**Computed effective hole mass and band gap for crystals of three elements**

Here are 17 crystals of three elements. We calculated their effective hole mass and band gap with SCAN, using GPAW. The geometries here were relaxed with PBE first. These calculations used them as they were.

| crystal | hole mass (mₑ) | band gap (eV) |
|---|---|---|
| LiNbO3 (R-3c) | 1.878 | 2.99 |
| HfSnO4 (Cmmm) | 1.746 | 2.74 |
| HfGeO4 (Cmmm) | 1.726 | 1.95 |
| HfSiO4 (Cmmm) | 1.717 | 2.40 |
| ZnIn2S4 (spinel) | 0.980 | 1.60 |
| Na2LiS3 (Amm2) | 0.926 | 0.95 |
| In2HgS4 (spinel) | 0.860 | 0.70 |
| Al3GaS6 (R3) | 0.668 | 2.19 |
| Al5GaN6 (P31m) | 0.643 | 4.24 |
| SiSnC2 (P6_3mc) | 0.462 | 1.35 |
| Al2AsP (R3m) | 0.296 | 1.72 |
| AlAgTe2 (I-42d) | 0.289 | 1.36 |
| Al3As2P (Imm2) | 0.288 | 1.78 |
| SrMg2Sb2 (P-3m1) | 0.251 | 1.33 |
| MgHg3S4 (Amm2) | 0.156 | 0.41 |
| Ga3AlAs4 (Pm) | 0.122 | 0.67 |
| Ga8As7P (Cm) | 0.087 | 0.61 |

- Put the effective hole mass next to the band gap. Mostly, when one goes up, so does the other.
- Here's an exception. The effective hole mass of Na2LiS3, 0.926 mₑ, is larger than the 0.288 mₑ of Al3As2P. Even so, the band gap of Na2LiS3 is smaller: 0.95 eV, where Al3As2P has 1.78 eV.
- Split the table. The 4 crystals that contain oxygen have a mean effective hole mass of 1.767 mₑ. The others have 0.464 mₑ.
- Here's a series where just one element moves down its group: HfSiO4 1.717 mₑ, HfGeO4 1.726 mₑ, HfSnO4 1.746 mₑ. Each step raises the effective hole mass.
- The effective hole mass runs from 0.087 mₑ for Ga8As7P up to 1.878 mₑ for LiNbO3.